Here we report the maximum shift of a host atom and defect formation energy for 12 copper interstitials, all calculated with PET-MAD-S 1.6 using UPET.

```
crystal    crystal structure                                                                     defect  max. shift of a host atom (Å)  defect formation energy (eV)
Si8GeSn                  R3m                                          Cu interstitial, cell of 31 atoms                           0.05                         1.637
CuAsS                   Pnma                                          Cu interstitial, cell of 25 atoms                           0.11                         1.420
GaAlAs2                 C222                                          Cu interstitial, cell of 25 atoms                           0.11                         1.373
GaAlN2                  P3m1  Cu interstitial, +2% biaxial strain in the (0001) plane, cell of 33 atoms                           0.12                         3.840
CdTe                wurtzite                                          Cu interstitial, cell of 37 atoms                           0.14                         1.158
Cd4SeS3                 P3m1                                          Cu interstitial, cell of 33 atoms                           0.14                         1.110
SrCuSb              P6_3/mmc                                          Cu interstitial, cell of 25 atoms                           0.56                         1.519
CaCu5                 P6/mmm                                          Cu interstitial, cell of 37 atoms                           0.57                         1.267
Si3Ge2C                 P3m1                                          Cu interstitial, cell of 25 atoms                           0.63                         1.113
In2Se3                  P6_1                                          Cu interstitial, cell of 31 atoms                           0.68                         0.048
Si2GeSnC2               P3m1                                          Cu interstitial, cell of 25 atoms                           0.77                         2.727
Cu                       hcp                                          Cu interstitial, cell of 37 atoms                           1.18                         3.862
```

At 3.862 eV, the defect formation energy of the Cu interstitial in Cu is the highest in the table. The Cu interstitial in In2Se3 sits at the other end with 0.048 eV. Across these crystals, the defect formation energy and the maximum shift of a host atom do not relate in any obvious pattern. Each defect energy describes a neutral defect whose atoms come from or go to the pure elements.